Computed surface energy, minimum direct gap, electron affinity and ionisation energy of films with (10-10) faces

The table below lists surface energy, minimum direct gap, electron affinity and ionisation energy for 6 films with (10-10) faces. All values were calculated with PBEsol in Quantum ESPRESSO 7.5.

| crystal | crystal structure | film | surface energy (J/m²) | minimum direct gap (eV) | electron affinity (eV) | ionisation energy (eV) |
|---|---|---|---|---|---|---|
| HfTiC2(10-10) | R-3m | 3.6 Å | 3.14 | 0.50 | 3.479 | 3.898 |
| CdHgS2(10-10) | P6_3mc | 10.8 Å | 0.37 | 0.62 | 4.990 | 5.612 |
| BaSr2O3(10-10) | P-3m1 | 9.6 Å | 1.30 | 1.01 | 2.095 | 2.662 |
| SrNiO3(10-10) | P6_3mc | 9.3 Å | 0.63 | 1.39 | 3.054 | 4.181 |
| Ca2HN(10-10) | P-3m1 | 6.0 Å | 0.53 | 2.00 | 1.606 | 3.569 |
| ZnS(10-10) | wurtzite | 6.6 Å | 0.46 | 2.37 | 3.599 | 5.966 |

The surface energy of HfTiC2(10-10) is the highest in the set (3.14 J/m²). The surface energy of CdHgS2(10-10) is the lowest (0.37 J/m²). The trend is negative. Crystals whose ionisation energy is higher usually show a lower surface energy. An exception: HfTiC2(10-10) has a higher ionisation energy than BaSr2O3(10-10) (3.898 eV, 2.662 eV), but a higher surface energy (3.14 J/m², 1.30 J/m²).